### The volume per atom, elastic constant C13 and elastic constant C11 of crystals that contain nickel

Listed below are 10 crystals that contain nickel with their volume per atom, elastic constant C13 and elastic constant C11, each worked out in UPET with PET-OMat-S.

```
crystal,volume per atom (Å³),C13 (GPa),C11 (GPa)
Mn6AlNiC2 (P4/mmm),10.98,32.91,270.02
MnFeNi2 (P4mm),11.08,104.18,268.06
Al2CoNi2Pt (P4mm),12.39,167.44,212.81
Al3CoNiRu (P4mm),12.47,119.54,249.48
Al4Ni3Pt (R3),13.01,110.97,260.58
CoNi3Pt4 (P4mm),13.39,165.12,278.55
Ni2HgSi (P4/mmm),13.49,97.80,209.82
Mg4GaNi5 (P4/m),13.67,90.91,148.93
Al6CoNiCu2 (P3m1),14.24,51.87,216.75
Sc5NiAg4 (P4/mmm),19.38,72.64,108.21
```

No crystal here goes above the volume per atom of Sc5NiAg4, which is 19.38 Å³, or below that of Mn6AlNiC2, which is 10.98 Å³. As a rule of thumb, the volume per atom tends to be smaller where the elastic constant C11 is higher. There are exceptions. Not all crystals follow this pattern. The elastic constant C11 is higher for CoNi3Pt4 (278.55 GPa) than for Al2CoNi2Pt (212.81 GPa), whereas the volume per atom of CoNi3Pt4 (13.39 Å³) is larger than that of Al2CoNi2Pt (12.39 Å³). Keep in mind that these calculations say nothing about whether every crystal here can be made, and some are known only on paper.